The table below lists the electron affinity, ionisation energy and surface energy of 12 films with (100) faces, all calculated with PBEsol in VASP 6.6.1.

```
crystal         crystal structure    film  electron affinity (eV)  ionisation energy (eV)  surface energy (J/m²)
MgZnO2(100)                  Pmmn   9.0 Å                     4.0                     4.9                  1.926
Ti2SeS(100)                  Imm2   6.6 Å                     3.9                     3.9                  1.617
LiGaO2(100)                Pna2_1  13.5 Å                     3.8                     5.7                  1.376
LaScO3(100)                  Pnma   8.6 Å                     2.1                     5.7                  1.156
KLaTiO4(100)               P4/nmm   5.7 Å                     1.9                     4.3                  0.944
Al2Ga3As5(100)              I-4m2   6.0 Å                     5.0                     5.1                  0.788
Bi2Se2O(100)               P4/nmm   6.1 Å                     4.8                     4.8                  0.629
In2BSb3(100)                 Imm2   8.4 Å                     4.3                     4.5                  0.408
Zn5SeS4(100)                 Imm2   3.8 Å                     3.2                     6.0                  0.401
Zn3Se2S(100)               Cmc2_1  17.6 Å                     3.9                     5.8                  0.380
CaPbH4(100)                Pmn2_1   7.2 Å                     3.2                     4.2                  0.368
ZnCd2Te3(100)               I-4m2   4.5 Å                     3.3                     5.3                  0.245
```

Looking down the surface energy column, the values run from 0.245 J/m² for ZnCd2Te3(100) up to 1.926 J/m² for MgZnO2(100). The ionisation energy does not follow the surface energy in any obvious way here. A near match in surface energy between In2BSb3(100) and Zn5SeS4(100) (0.408 J/m² against 0.401 J/m²) does not carry over to the ionisation energy, which is 4.5 eV for In2BSb3(100) and 6.0 eV for Zn5SeS4(100). If we group together the 5 crystals that contain oxygen, their surface energies average 1.206 J/m². The other crystals average 0.601 J/m².